Calculated maximum atomic spin moment and maximum gap near the Fermi level for point defects in crystals that contain fluorine

For 10 point defects in crystals that contain fluorine, maximum atomic spin moment and maximum gap near the Fermi level were calculated with PBE, using GPAW. The table gives the results. Before these calculations, all structures had been relaxed with PBEsol.

```
crystal  crystal structure                                      defect  max. spin moment of an atom (μB)  max. gap near the Fermi level (eV)
KMgF3     cubic perovskite                Mg vacancy, cell of 39 atoms                              0.16                               7.384
PH4F                P6_3mc                 F vacancy, cell of 35 atoms                              0.17                               2.629
LuSc2F9               Cmmm   F vacancy (site 3 of 4), cell of 23 atoms                              0.18                               4.620
Li4AgF5               C2/m  Li vacancy (6-fold site), cell of 29 atoms                              0.20                               3.075
LiF              rock salt                  Cd-doped, cell of 32 atoms                              0.24                               5.148
CaF2                  Pnma                Ca vacancy, cell of 23 atoms                              0.26                               7.912
PbF2              fluorite                   S-doped, cell of 24 atoms                              0.29                               3.135
AlTlF4              P4/mmm                                     6.25% O                              0.38                               3.231
PbBrF               P4/nmm                   S-doped, cell of 24 atoms                              0.39                               2.114
MgF2                  Pa-3                                      25% Cu                              0.75                               3.830
```

No clear link between maximum gap near the Fermi level and maximum atomic spin moment appears here. The Ca vacancy in CaF2 has the largest maximum gap near the Fermi level in the table, 7.912 eV. S-doped PbBrF has the smallest, 2.114 eV.